# Crystals of space group R-3m: longitudinal speed of sound and maximum zone-centre phonon frequency without LO shift

The table lists the longitudinal speed of sound and maximum zone-centre phonon frequency without LO shift of 11 crystals of space group R-3m. The values were calculated with MACE-MPA-0 in MACE.

| crystal | longitudinal speed of sound (km/s) | max. phonon at Γ, no LO shift (cm⁻¹) |
|---|---|---|
| LaMgPO | 5.944 | 435 |
| Co2Cu3 | 5.304 | 235 |
| ZrHf2Nb2N5 | 6.509 | 495 |
| HfGeO4 | 6.138 | 573 |
| NiAg | 4.433 | 211 |
| Sc5Ga2N7 | 8.530 | 626 |
| Fe3Mo3Sn2 | 4.769 | 240 |
| Nb2Co3Ag | 5.236 | 315 |
| ErNbO2 | 6.398 | 369 |
| Fe4Pd | 5.347 | 210 |
| Co2Ni3O5 | 7.217 | 497 |

Sc5Ga2N7 has the highest maximum zone-centre phonon frequency without LO shift in the table (626 cm⁻¹). The lowest belongs to Fe4Pd (210 cm⁻¹). Crystals with a higher maximum zone-centre phonon frequency without LO shift mostly have a higher longitudinal speed of sound as well. Fe3Mo3Sn2 goes against this tendency when set beside Fe4Pd. Its maximum zone-centre phonon frequency without LO shift is higher (240 cm⁻¹ against 210 cm⁻¹). Its longitudinal speed of sound is lower (4.769 km/s against 5.347 km/s). The mean maximum zone-centre phonon frequency without LO shift is 468 cm⁻¹ for the 4 crystals that contain oxygen. It is 333 cm⁻¹ for the rest.